This table holds band gaps of 9 crystals of space group Cm that contain nitrogen. None of it is measured. I calculated everything with HSE06@PBE in GPAW 26.7.0. Before computing the values, I relaxed the structures with PBEsol. The mean atomic mass column comes straight from the formula.

| crystal | band gap (eV) | mean atomic mass (u) |
|---|---|---|
| AlGa5P3N3 | 0.95 | 43 |
| AlGaAsN | 2.03 | 46 |
| Hf2SiGe3N8 | 2.35 | 51 |
| GaInBN3 | 2.42 | 40 |
| Al5GaPN5 | 2.62 | 25 |
| YAl2InN4 | 2.64 | 39 |
| AsP2N5 | 3.92 | 26 |
| Al2Ga3BN6 | 4.38 | 30 |
| Al5Ga3N8 | 4.59 | 29 |

Crystals with a higher mean atomic mass mostly have a smaller band gap. Compare Al2Ga3BN6 and Al5GaPN5. The mean atomic mass of Al2Ga3BN6 is higher (30 u against 25 u), but its band gap, 4.38 eV, is larger than that of Al5GaPN5, 2.62 eV. The band gap ranges from 0.95 eV for AlGa5P3N3 to 4.59 eV for Al5Ga3N8.

Calculations of this kind do not show whether all of these crystals can be made. Some exist only on paper.